## Mean nearest-neighbour distance and density computed for crystals that contain silicon

What follows are calculated mean nearest-neighbour distance and density for 16 crystals that contain silicon. I did the calculations in GPAW at the PBEsol level.

<table>
<tr><th>crystal</th><th>structure</th><th>mean nearest-neighbour distance (Å)</th><th>density (g/cm³)</th></tr>
<tr><td>SiGe2</td><td>Imm2</td><td>2.41</td><td>4.375</td></tr>
<tr><td>SiGe2PbN4O2</td><td>P1</td><td>1.78</td><td>5.302</td></tr>
<tr><td>NbV2Si6</td><td>C222</td><td>2.49</td><td>5.069</td></tr>
<tr><td>TiWMoSi6</td><td>Fmm2</td><td>2.61</td><td>6.765</td></tr>
<tr><td>Pt4Si3Ge</td><td>Pmn2_1</td><td>2.43</td><td>12.741</td></tr>
<tr><td>Mg2Cu3Si</td><td>P6_3/mmc</td><td>2.56</td><td>5.298</td></tr>
<tr><td>Li2CdSi</td><td>P-6m2</td><td>2.45</td><td>3.616</td></tr>
<tr><td>BaYSiH</td><td>P-6m2</td><td>2.58</td><td>4.389</td></tr>
<tr><td>Si5Sn3</td><td>Cm</td><td>2.44</td><td>4.135</td></tr>
<tr><td>ZrSiO4</td><td>P-3m1</td><td>1.75</td><td>2.248</td></tr>
<tr><td>CdCu2SiSe4</td><td>I-4</td><td>2.38</td><td>5.479</td></tr>
<tr><td>Ru2SiGe</td><td>P4/mmm</td><td>2.55</td><td>9.711</td></tr>
<tr><td>Ca2Si2AsP2Br3</td><td>Cm</td><td>2.49</td><td>3.310</td></tr>
<tr><td>Zr5SiN8</td><td>F-43m</td><td>2.01</td><td>5.674</td></tr>
<tr><td>Si3SnPbC3</td><td>P3m1</td><td>2.03</td><td>5.870</td></tr>
<tr><td>PdPtSiGe</td><td>P4mm</td><td>2.48</td><td>11.184</td></tr>
</table>

Of all the crystals here, Pt4Si3Ge has the highest density, 12.741 g/cm³, and ZrSiO4 the lowest density, 2.248 g/cm³. I can't find any clear relation between mean nearest-neighbour distance and density in this table. Among the 5 crystals that contain germanium, the mean density is 8.663 g/cm³, compared with 4.714 g/cm³ for the remaining ones.